Computed values of change in volume per atom and distance to the site's neighbours for point defects in crystals that contain niobium

This table gives calculated values of the change in volume per atom and distance to the site's neighbours for 9 point defects in crystals that contain niobium, with every calculation done in VASP at the PBEsol level.

```
crystal    crystal structure                      defect  change in volume (%)  mean distance to neighbours (Å)
NbSiC2                P6_3mc  Ta-doped, cell of 32 atoms                   0.0                           2.0681
HfTaNb2C4             P4/mmm  Ti-doped, cell of 32 atoms                  -0.4                           2.2296
NbC                rock salt  Zr-doped, cell of 32 atoms                   0.9                           2.2600
TaNbCN                  P3m1   O-doped, cell of 36 atoms                   0.1                           2.2693
NbVN2                   Pmm2                      25% Sb                   3.0                           2.2919
Nb2AsP                    Pc  Hf-doped, cell of 32 atoms                   0.7                           2.6074
Ba2LaNbO6               C2/m                    16.7% Cl                  10.6                           2.6139
Nb4CoSi               P4/mcc  Al-doped, cell of 24 atoms                   0.8                           2.6708
TaNbSb2                 Imm2                      25% Se                  -3.8                           2.6860
```

For these crystals, the distance to the site's neighbours and the change in volume per atom vary without any clear connection to each other. The two ends of the range of distance to the site's neighbours are TaNbSb2 with 25% Se, with the largest distance to the site's neighbours of 2.6860 Å, and Ta-doped NbSiC2, with the smallest distance to the site's neighbours of 2.0681 Å.